### A table of mean nearest-neighbour distance, layer spacing and band gap for sheets that contain tin

This table lists the mean nearest-neighbour distance, layer spacing and band gap of 11 sheets that contain tin. All values were calculated with rev-vdW-DF2 in VASP 6.6.1.

```
crystal                                 form  mean nearest-neighbour distance (Å)  layer spacing (Å)  band gap (eV)
SnBiSbTe4   turned 180°, Te over a deeper Te                               3.0961             14.158           0.49
SnTeS                               4 layers                               2.7562              6.058           0.00
GeSn2Se6                            2 layers                               2.6599              6.063           0.19
Ge2Sn2Se3S                          2 layers                               2.6005             11.297           0.69
Ge3SnSe4                            2 layers                               2.5941              5.701           0.90
GeSn2Se3S3                          2 layers                               2.5693              5.955           0.37
W2SnSe2S4                           2 layers                               2.4701              6.157           0.31
SnPbNF                              3 layers                               2.2750              5.083           0.00
SnO2                                5 layers                               2.1164              4.423           1.57
MgSn2O3                             2 layers                               2.1122              4.939           0.62
CuSnO2                              4 layers                               2.0235              4.439           0.00
```

For SnBiSbTe4 the layer spacing is 14.158 Å. No crystal in the table goes above that. For SnO2 it is 4.423 Å, and none goes below. Now compare layer spacing and mean nearest-neighbour distance. Crystals with a larger layer spacing mostly have a larger mean nearest-neighbour distance as well. This is a tendency, not a strict rule.

The trend does not hold for every pair. Compare Ge2Sn2Se3S with SnTeS. The layer spacing of Ge2Sn2Se3S is 11.297 Å, that of SnTeS is 6.058 Å. But the mean nearest-neighbour distance of Ge2Sn2Se3S is smaller, at 2.6005 Å against 2.7562 Å. Now group the crystals. Take the 3 that contain oxygen. Their layer spacing averages 4.600 Å. For the rest, the average is 7.559 Å.